The following table reports calculated band gaps for 8 crystals that contain indium, obtained with HSE06 in VASP. The structures entering the calculations were taken from an earlier relaxation with PBEsol. The mean atomic mass is included for reference and is fixed by the formula, independent of the calculations.

```
crystal              mean atomic mass (u)  band gap (eV)
In2HgSe4 (I-4)                        107            1.4
Lu3InN4 (C2/m)                         87            2.2
In3SbN2 (I-4m2)                        82            0.0
ScIn2N3 (P3m1)                         53            1.7
Ga2InN3 (I-4m2)                        49            1.8
La2Sc4GaInN8 (Cmmm)                    47            1.0
Y2Sc2InN5 (I4mm)                       45            1.3
Sc2In3B3N8 (Pm)                        36            1.9
```

Among the crystals considered, Lu3InN4 has the largest band gap (2.2 eV), whereas In3SbN2 has the smallest band gap (0.0 eV). Within this set, the mean atomic mass and the band gap show no clear relation to each other.